### Crystals that contain carbon: calculated minimum direct gap and density

The table below lists the minimum direct gap and density of 6 crystals that contain carbon, all calculated with revPBE in VASP.

| crystal | minimum direct gap (eV) | density (g/cm³) |
|---|---|---|
| SiC (wurtzite) | 3.9 | 3.14 |
| SiC (P6_3mc) | 3.3 | 3.14 |
| VAlC2 (R3m) | 1.4 | 3.49 |
| Si3SnC4 (Amm2) | 1.3 | 4.33 |
| VTlC2 (R3m) | 0.6 | 7.67 |
| SnC (P6_3mc) | 0.6 | 6.51 |

The 3 crystals that contain silicon have a mean minimum direct gap of 2.8 eV, compared with 0.9 eV for the others. The minimum direct gap tends to run against the density, being smaller for most crystals whose density is higher.